The effective electron mass, band gap and effective hole mass tabulated here were calculated for 12 crystals of space group Cm. The calculations used LDA and were run in GPAW. The crystal structures were relaxed beforehand with rev-vdW-DF2, a different method from the one used for the values here. Unlike the other columns, the mean atomic mass is taken from the formula rather than from the calculations.

```
crystal     electron mass (mₑ)  band gap (eV)  hole mass (mₑ)  mean atomic mass (u)
CdSnI3Br                  0.54          1.543           0.935                 115.3
Mo4Te7S                   0.60          0.520           3.009                 109.1
CdSnIBr3                  0.54          1.874           1.107                  99.6
ZnPb3O4                   0.58          0.770           0.469                  93.9
Sn8Se5S3                  0.20          0.671           0.292                  90.0
Sn8Se3S5                  0.21          0.701           0.336                  84.2
Ge6Sn2Se7S                0.22          0.571           0.336                  78.6
As4Te3S3                  0.16          0.361           0.311                  77.9
GaInS2                    0.27          1.249           0.379                  62.2
Ge6Sn2SeS7                0.24          0.876           0.472                  61.0
MgGeO2                    0.86          1.362           1.812                  32.2
B5SbN6                    1.06          2.789           1.257                  21.7
```

Taken as a whole, the table suggests that a larger effective hole mass usually accompanies a larger effective electron mass. An exception is B5SbN6 compared with Mo4Te7S: although the effective electron mass of B5SbN6 is larger (1.06 mₑ against 0.60 mₑ), its effective hole mass is smaller (1.257 mₑ against 3.009 mₑ). Splitting the table, the 4 entries that contain selenium average 0.359 mₑ in effective hole mass, compared with 1.160 mₑ for the others.